The density of states near the Fermi level and Fermi velocity of 10 crystals that contain vanadium were computed with CP2K, using PBEsol, and are shown in the following table. Mind that the mean atomic mass is not calculated here. It is fixed by the chemical formula.

\begin{tabular}{lrrrr}
\hline
crystal & structure & DOS within 0.2 eV of the Fermi level (states/eV per atom) & mean Fermi velocity (×10⁵ m/s) & mean atomic mass (u) \\
\hline
VNiSi & half-Heusler & 1.3 & 1.408 & 45.91 \\
V2GeSn & Pmmm & 0.8 & 3.531 & 73.31 \\
VS & WC type & 0.7 & 3.648 & 41.50 \\
VAl & WC type & 0.7 & 3.597 & 38.96 \\
VMo3 & Fm-3m & 0.5 & 6.449 & 84.70 \\
TaVC2 & P4/mmm & 0.5 & 5.440 & 63.98 \\
VMoN2 & P-3m1 & 0.5 & 5.012 & 43.73 \\
NbVN & P3m1 & 0.5 & 4.660 & 52.62 \\
VW3 & Fm-3m & 0.4 & 7.385 & 150.62 \\
KVTeO & Pmm2 & 0.3 & 4.241 & 58.41 \\
\hline
\end{tabular}

If one sorts the crystals by density of states near the Fermi level, the Fermi velocity mostly moves the other way: a higher density of states near the Fermi level tends to come with a lower Fermi velocity. Compare VMo3 with KVTeO. The density of states near the Fermi level of VMo3 is higher (0.5 states/eV per atom against 0.3 states/eV per atom), while its Fermi velocity is higher (6.449 ×10⁵ m/s against 4.241 ×10⁵ m/s), contrary to the tendency. Of the crystals in the table, VNiSi has the highest density of states near the Fermi level (1.3 states/eV per atom) and KVTeO the lowest (0.3 states/eV per atom).